Below, 18 films with (110) faces are listed together with their ionisation energy, electron affinity and minimum direct gap, which were obtained from HSE06@PBE calculations in GPAW 26.7.0. Before the values were calculated, the structures were relaxed with r2SCAN.

```
crystal,crystal structure,film,ionisation energy (eV),electron affinity (eV),minimum direct gap (eV)
C(110),diamond,"7.5 Å, H-capped",3.73,0.79,2.94
KCl(110),rock salt,13.3 Å,6.81,1.17,5.64
Li4HN(110),I4_1/a,6.8 Å,4.12,1.39,2.87
Li2Se(110),antifluorite,8.5 Å,5.84,1.85,3.98
SrCaTe2(110),P4/mmm,12.9 Å,5.04,2.36,2.68
MgSe(110),zinc blende,8.4 Å,6.87,3.15,3.74
Ga2InP3(110),Cmc2_1,3.9 Å,6.14,3.19,2.98
BeSe(110),zinc blende,9.2 Å,6.50,3.39,3.91
Cd3TeSe2(110),Cmc2_1,4.3 Å,6.32,3.40,2.92
Nb2O5(110),C2/m,3.7 Å,7.95,3.41,4.62
ZnSe(110),zinc blende,11.9 Å,6.34,3.66,2.68
Zn2CdS3(110),Cmc2_1,17.5 Å,6.76,3.71,3.05
GaAgSe2(110),I-42d,8.4 Å,6.40,4.03,2.40
Cd3SeS2(110),Cmc2_1,12.6 Å,6.58,4.24,2.34
ZnSiP2(110),I-42d,7.6 Å,6.04,4.37,1.82
SnS2(110),I-42d,9.7 Å,7.27,4.60,2.68
Cs2PtBr6(110),Fm-3m,11.3 Å,7.13,4.74,2.42
TaRhO4(110),I4_1md,9.5 Å,7.52,5.34,2.24
```

The largest electron affinity in the table is found for TaRhO4(110) (5.34 eV), the smallest for C(110) (0.79 eV). Crystals with a larger minimum direct gap tend to have a smaller electron affinity. Against the trend, a larger minimum direct gap is found for Nb2O5(110) than for Li4HN(110) (4.62 eV and 2.87 eV), whereas the electron affinity of Nb2O5(110) is larger: 3.41 eV, compared with 1.39 eV. Although C(110) and Ga2InP3(110) have almost equal minimum direct gaps (2.94 eV and 2.98 eV), their electron affinities are clearly different, at 0.79 eV and 3.19 eV.